We calculated the densities of states near the Fermi level of 11 crystals that contain tungsten with PBE in VASP 6.6.1. The table collects the results. Before the calculations, each structure was relaxed with PBEsol. The mean atomic mass is not computed but derived from the chemical formula.

```
crystal,mean atomic mass (u),DOS within 0.2 eV of the Fermi level (states/eV per atom)
CrWSi4 (C2/m),58.03,0.12
Sr2WO4 (I4/mmm),60.44,0.32
MnWC2 (Amm2),65.70,0.44
TaWO4 (Cmmm),71.46,0.42
VW2SiGe5 (Cm),89.98,0.35
In2FeCu4W (R-3m),90.44,0.81
VWSe4 (Cmmm),91.78,0.77
TaWN2 (Pmn2_1),98.20,0.50
NbWSe4 (Cmmm),98.77,0.69
TaWSe4 (Cmmm),113.45,0.66
WAs (wurtzite),129.38,0.96
```

- In the table, the highest density of states near the Fermi level belongs to WAs (0.96 states/eV per atom) and the lowest density of states near the Fermi level to CrWSi4 (0.12 states/eV per atom).
- The crystals with a higher density of states near the Fermi level mostly also have a higher mean atomic mass.
- Compared with TaWSe4, In2FeCu4W has the higher density of states near the Fermi level (0.81 states/eV per atom against 0.66 states/eV per atom), yet its mean atomic mass is lower, at 90.44 u against 113.45 u.
- For the 3 crystals that contain selenium, the mean density of states near the Fermi level is 0.71 states/eV per atom, compared with 0.49 states/eV per atom for the rest.